# Crystals of space group C2/m: formation energy, mean nearest-neighbour distance and density

The table lists formation energy, mean nearest-neighbour distance and density for 14 crystals of space group C2/m. All values were calculated with MACE-MPA-0+D3(BJ) in MACE.

```
crystal     formation energy (eV/atom)  mean nearest-neighbour distance (Å)  density (g/cm³)
GaBiO3                           -1.63                               2.0349            7.970
In2CuAuO4                        -1.19                               2.0120            7.883
ZrHf2Se6                         -1.37                               2.6657            7.056
Ge3SnO8                          -1.87                               1.9155            6.286
GeSnSe4                          -0.30                               2.6057            5.974
Ga2O3                            -2.09                               1.8756            5.806
Y2O3                             -3.76                               2.2391            5.413
Cs3GaO3                          -1.73                               2.3358            5.213
CdSiO3                           -2.22                               1.7493            5.191
Y2Sc9GaN12                       -1.86                               2.2230            4.872
Y2ScCu3O6                        -2.48                               1.9311            4.827
TaCl4                            -1.52                               2.3788            4.353
TiO2                             -3.22                               1.8604            3.654
LiGaCl4                          -1.54                               2.3805            2.856
```

A larger mean nearest-neighbour distance mostly goes with a higher formation energy. Y2O3 and Ge3SnO8 break the trend. The mean nearest-neighbour distance is larger for Y2O3 (2.2391 Å) than for Ge3SnO8 (1.9155 Å). The formation energy is lower for Y2O3 (-3.76 eV/atom) than for Ge3SnO8 (-1.87 eV/atom). The mean nearest-neighbour distance is largest for ZrHf2Se6 (2.6657 Å) and smallest for CdSiO3 (1.7493 Å).